I've put the effective electron mass, minimum direct gap and mean nearest-neighbour distance of 20 crystals of four elements into the table below. The figures come from PBEsol calculations run in the unnamed plane-wave code. The mean atomic mass follows from the formula alone and needs no calculation of this kind.

| crystal | structure | electron mass (mₑ) | minimum direct gap (eV) | mean nearest-neighbour distance (Å) | mean atomic mass (u) |
|---|---|---|---|---|---|
| Cs2BiSbO4 | C2 | 0.88 | 2.3 | 2.2629 | 82.6 |
| LiYRhSb | F-43m | 0.39 | 1.2 | 2.8414 | 80.1 |
| Ag2BiSbO4 | C2 | 0.75 | 0.8 | 2.0457 | 76.3 |
| BaSrHf2O6 | R3m | 0.47 | 3.7 | 2.2185 | 67.8 |
| La2ZrPbO6 | R32 | 1.79 | 1.8 | 2.1724 | 67.2 |
| Ba2ZrSnO6 | P4/mmm | 0.40 | 3.6 | 2.2407 | 58.1 |
| BaHfAl2O6 | R32 | 0.54 | 3.2 | 1.9888 | 46.6 |
| K2TaNbO6 | R3m | 0.49 | 2.1 | 2.1000 | 44.8 |
| La2ScAlO6 | C2/m | 0.95 | 4.1 | 2.0193 | 44.6 |
| BaSrTi2O6 | R3m | 0.77 | 2.1 | 2.0564 | 41.7 |
| Na2TaNbO6 | R3 | 0.65 | 2.7 | 2.0144 | 41.6 |
| Ca2Zr2S3O3 | Fmm2 | 0.45 | 1.3 | 2.2399 | 40.7 |
| BaCaTi2O6 | Pmm2 | 0.68 | 2.3 | 2.0178 | 36.9 |
| Y2ScAlO6 | C2/m | 0.93 | 4.2 | 1.9810 | 34.6 |
| LuScB2O6 | R-3 | 1.70 | 4.5 | 1.5398 | 33.8 |
| ScAlGa2O6 | C2/m | 0.34 | 1.8 | 1.8552 | 30.7 |
| Sc2AlGaN4 | I-4 | 1.66 | 2.8 | 1.9615 | 30.3 |
| CaZrAl2O6 | R32 | 1.70 | 3.7 | 1.9314 | 28.1 |
| ScInB2O6 | R-3 | 0.68 | 4.4 | 1.5337 | 27.7 |
| Li3AlGa2O6 | Cm | 0.34 | 1.2 | 1.7966 | 23.6 |

- On the whole, crystals with a larger mean nearest-neighbour distance also have a higher mean atomic mass, though not without exceptions.
- Ca2Zr2S3O3 has a larger mean nearest-neighbour distance than Ag2BiSbO4 (2.2399 Å against 2.0457 Å), but its mean atomic mass, 40.7 u, is lower than that of Ag2BiSbO4, 76.3 u.
- There's a further case with BaSrTi2O6 and BaHfAl2O6. Of the two, BaSrTi2O6 has the larger mean nearest-neighbour distance, 2.0564 Å compared with 1.9888 Å, but its mean atomic mass of 41.7 u is lower than the 46.6 u of BaHfAl2O6.
- The mean nearest-neighbour distance is largest for LiYRhSb, at 2.8414 Å, and smallest for ScInB2O6, at 1.5337 Å.

Calculations of this kind can't tell us whether all of these crystals can actually be made, and some of them exist only on paper.